The following 10 crystals of space group R3 are listed with their elastic constant C11, volume per atom, maximum zone-centre phonon frequency without LO shift and elastic constant C13, as calculated with SevenNet-0+D3(BJ) in the program SevenNet.

| crystal | C11 (GPa) | volume per atom (Å³) | max. phonon at Γ, no LO shift (cm⁻¹) | C13 (GPa) |
|---|---|---|---|---|
| VCr2AlO6 | 289 | 9.932 | 630.92 | 157.85 |
| ScIn3O6 | 261 | 12.739 | 582.93 | 114.85 |
| LuIn3O6 | 254 | 13.174 | 577.10 | 110.46 |
| AlIn3O6 | 289 | 11.786 | 614.21 | 109.02 |
| MgCdSn2O6 | 254 | 12.315 | 602.15 | 91.58 |
| Mg2GeSnO6 | 298 | 10.654 | 645.11 | 88.18 |
| Mg2SiSnO6 | 334 | 10.121 | 692.42 | 81.45 |
| Mg2ZrSiO6 | 320 | 10.062 | 703.80 | 71.83 |
| KLiTa2O6 | 173 | 12.334 | 931.38 | 53.84 |
| Al2GaInSe6 | 117 | 21.890 | 309.46 | 52.97 |

The highest maximum zone-centre phonon frequency without LO shift in the table belongs to KLiTa2O6 (931.38 cm⁻¹), the lowest to Al2GaInSe6 (309.46 cm⁻¹). As a rule, a higher maximum zone-centre phonon frequency without LO shift goes with a smaller volume per atom, though the pattern is not strict. The trend does not hold everywhere. Compared with VCr2AlO6, KLiTa2O6 has a higher maximum zone-centre phonon frequency without LO shift (931.38 cm⁻¹ against 630.92 cm⁻¹), but its volume per atom is larger (12.334 Å³ against 9.932 Å³).